Values of work function and surface energy for 8 films with (11-20) faces. They were calculated in GPAW with PBEsol.

```
crystal,crystal structure,film,work function (eV),surface energy (J/m²)
Zr2SnC(11-20),P6_3/mmc,8.4 Å,3.53,2.13
NbSiC2(11-20),R3m,9.6 Å,4.00,1.94
FeTe(11-20),NiAs type,6.0 Å,4.52,0.96
CaSi2(11-20),CdI2 type,9.7 Å,3.99,0.87
PdBi(11-20),NiAs type,10.7 Å,4.37,0.85
Ag2PdSn(11-20),P3m1,6.1 Å,4.34,0.85
Cu2SnBi(11-20),P-6m2,4.2 Å,4.51,0.72
Ga2TeSe(11-20),R-3m,4.0 Å,4.91,0.32
```

There is a tendency here. Crystals with a larger work function usually have a lower surface energy. Compare FeTe(11-20) with Ag2PdSn(11-20). FeTe(11-20) has the larger work function (4.52 eV against 4.34 eV), but its surface energy is higher (0.96 J/m² against 0.85 J/m²).